# The formation energies of crystals of space group P6_3/mmc from calculation

Gathered in the table are 13 crystals of space group P6_3/mmc, together with their formation energies as calculated with VASP using RPA@r2SCAN. The crystal structures used here had previously been relaxed with r2SCAN. Unlike the other entries, the mean atomic mass is taken from the formula rather than from the calculations.

| crystal | formation energy (eV/atom) | mean atomic mass (u) |
|---|---|---|
| CaF2 | -3.9848 | 26.0 |
| CaCuP | -0.9374 | 44.9 |
| V2GeC | -0.5162 | 46.6 |
| SrO | -2.9378 | 51.8 |
| LiTaO2 | -2.5749 | 55.0 |
| NaTaO2 | -2.4294 | 59.0 |
| CaCuAs | -0.9051 | 59.5 |
| KTaO2 | -2.2727 | 63.0 |
| ZnWN2 | -0.3691 | 69.3 |
| OsB2 | -0.1704 | 70.6 |
| LaN | -1.2934 | 76.5 |
| CdWN2 | -0.0915 | 81.1 |
| HfCuSn | -0.3146 | 120.2 |

Taken together, the entries show the mean atomic mass growing with the formation energy in most cases, so that a higher formation energy mostly goes with a higher mean atomic mass. One pair that goes against it is V2GeC and KTaO2. Although V2GeC has the higher formation energy, -0.5162 eV/atom compared with -2.2727 eV/atom, its mean atomic mass of 46.6 u is lower than the 63.0 u of KTaO2. The 4 crystals that contain oxygen have a mean formation energy of -2.5537 eV/atom, compared with -0.9536 eV/atom for the remainder.